The table lists the band gaps of 11 crystals that contain selenium, calculated with HSE06@PBE in GPAW 26.7.0. A relaxation with PBE precedes these calculations and supplies the crystal structures. The formula alone fixes the mean atomic mass, so this column is not a calculated result.

| crystal | structure | band gap (eV) | mean atomic mass (u) |
|---|---|---|---|
| Na2Se | antifluorite | 2.85 | 42 |
| Mg3Se2S | P-6m2 | 2.68 | 44 |
| NaBSe2 | Amm2 | 0.99 | 48 |
| Zn3SeS2 | P3m1 | 2.45 | 57 |
| ZrSeS | I2_12_12_1 | 2.80 | 67 |
| Li4PbSe2I2 | P4/mmm | 1.46 | 72 |
| Ge6Te3Se2S | C2 | 0.61 | 84 |
| ZnCd2PbSe4 | P3m1 | 1.68 | 102 |
| HfSe2 | I-42d | 2.94 | 112 |
| Cs2Se | P6_3/mmc | 2.71 | 115 |
| MgSn2Pb2Te2Se3 | Cm | 0.70 | 117 |

We find no clear link between the band gap and the mean atomic mass in this set.